A table of surface energy and mean nearest-neighbour distance for films that contain vanadium

In this example we look at 15 films that contain vanadium. For each of them the table gives the surface energy and mean nearest-neighbour distance, all calculated with PET-OMat-S using UPET 0.3.1.

```
crystal         crystal structure    film  surface energy (J/m²)  mean nearest-neighbour distance (Å)
YVO4(101)                  I4_1/a   9.1 Å                  0.859                                1.827
TiVN2(110)                 P4/mmm   8.3 Å                  0.873                                2.027
Nb3V(100)                    Pmma   8.0 Å                  2.153                                2.631
TiVO4(010)                   Cmmm  13.0 Å                  0.426                                1.889
NbVS4(010)                   Cmmm  16.6 Å                  0.149                                2.338
Sc2V(11-20)                 P-6m2  11.7 Å                  1.205                                2.787
TaVP2(010)                   Imm2   8.2 Å                  2.535                                2.406
VO2(001)                 P4_2/mnm   4.2 Å                  1.673                                1.825
VAlO4(100)                  I-4m2   5.5 Å                  0.698                                1.779
HfTiVN3(11-20)               P3m1   6.1 Å                  2.315                                2.005
V2N(110)                 I4_1/amd   5.6 Å                  2.681                                1.902
Nb2VSn(010)                  Ama2   3.7 Å                  1.909                                2.530
V3B2(100)                  P4/mbm   5.7 Å                  3.726                                2.013
VN(11-20)                 WC type   8.2 Å                  3.100                                1.993
V2FePd(110)                P4/mmm   5.7 Å                  2.293                                2.447
```

If we sort the table by surface energy, V3B2(100) comes out on top with 3.726 J/m², and NbVS4(010) sits at the bottom with 0.149 J/m². It is worth checking whether the mean nearest-neighbour distance and the surface energy are related, but in this table there is no clear connection between them. Averaged over the 4 crystals that contain oxygen, the surface energy is 0.914 J/m². For all the other crystals, the average is 2.085 J/m².